**Overview of maximum shift of a host atom, outward shift of the neighbours and defect formation energy in lithium vacancies in crystals that contain oxygen**

Below are the maximum shift of a host atom, outward shift of the neighbours and defect formation energy of 10 lithium vacancies in crystals that contain oxygen. All values come from PBEsol calculations run in VASP 6.6.1.

```
crystal     crystal structure                                                                 defect  max. shift of a host atom (Å)  mean outward shift of neighbours (Å)  defect formation energy (eV)
LiTi2O4                spinel                                           Li vacancy, cell of 27 atoms                          0.049                                 0.049                           2.4
Li2MgMn3O8               R-3m                                           Li vacancy, cell of 27 atoms                          0.060                                 0.043                           4.6
LiCoO2                   R-3m                                           Li vacancy, cell of 27 atoms                          0.081                                 0.047                           2.8
Li2TaSbO6                  R3                             Li vacancy (site 1 of 2), cell of 39 atoms                          0.093                                 0.090                           5.2
Li2NbSbO6                 R-3                                           Li vacancy, cell of 39 atoms                          0.103                                 0.102                           5.1
LiNbO3                    R-3                                           Li vacancy, cell of 39 atoms                          0.141                                 0.088                           5.6
NaLiNb2O6                  R3                                           Li vacancy, cell of 39 atoms                          0.154                                 0.116                           5.0
Li8PbO6                   R-3                             Li vacancy (3-fold site), cell of 29 atoms                          0.202                                 0.180                           4.2
Li2O                     R-3m  Li vacancy, +1.6% biaxial strain in the (111) plane, cell of 23 atoms                          0.211                                 0.091                           0.9
LiIO3                    P6_3                                           Li vacancy, cell of 29 atoms                          0.417                                 0.130                           4.8
```

There is a positive tendency: where the outward shift of the neighbours is larger, the maximum shift of a host atom is usually larger. Compare the Li vacancy in NaLiNb2O6 and the Li vacancy in Li2O: the outward shift of the neighbours is 0.116 Å for the Li vacancy in NaLiNb2O6 and 0.091 Å for the Li vacancy in Li2O, so the Li vacancy in NaLiNb2O6 has the larger outward shift of the neighbours. Its maximum shift of a host atom is nevertheless smaller, at 0.154 Å against 0.211 Å. At 0.180 Å, the outward shift of the neighbours of the Li vacancy in Li8PbO6 is the largest in the set. The outward shift of the neighbours of the Li vacancy in Li2MgMn3O8, 0.043 Å, is the smallest. Defect energies are given for neutral defects, with atoms exchanged with the pure elements.